## Results on minimum direct gaps for crystals that contain arsenic

For 11 crystals that contain arsenic, the minimum direct gaps have been calculated with rSCAN, using GPAW. The results are collected in the table below. Structural relaxation had been carried out in advance with PBE, and the resulting geometries were used as given. It should be stated that the mean atomic mass follows from the formula alone and is not a calculated quantity.

\begin{tabular}{lrrr}
\hline
crystal & structure & mean atomic mass (u) & minimum direct gap (eV) \\
\hline
Al4As3P & Amm2 & 45 & 1.78 \\
Al3InAs2P2 & Fmm2 & 51 & 1.82 \\
Na5Sr2As3 & I4/mmm & 51 & 0.80 \\
Ca4LiGaAs4 & Cm & 54 & 0.52 \\
Ga3AsP2 & P3m1 & 58 & 1.44 \\
K5Sr2As3 & I4/mmm & 60 & 0.49 \\
GaCuAsCl & I2\_12\_12\_1 & 61 & 0.62 \\
Al3Ga2Sb2As3 & Cm & 69 & 0.84 \\
GaCuAsBr & I2\_12\_12\_1 & 72 & 0.50 \\
GaInAsP & Pmm2 & 73 & 0.48 \\
Al3Ga3Bi2Sb3As & Cm & 96 & 0.29 \\
\hline
\end{tabular}

Of the crystals in the table, Al3InAs2P2 has the largest minimum direct gap, at 1.82 eV, and Al3Ga3Bi2Sb3As the smallest, at 0.29 eV. A higher mean atomic mass is, for the most part, accompanied by a smaller minimum direct gap.

The comparison of Al3Ga2Sb2As3 with Ca4LiGaAs4 runs against this tendency. Although the mean atomic mass of Al3Ga2Sb2As3 is higher, at 69 u compared with 54 u, its minimum direct gap of 0.84 eV is larger than the 0.52 eV of Ca4LiGaAs4. The 4 crystals that contain phosphorus have a mean minimum direct gap of 1.38 eV, compared with 0.58 eV for the others.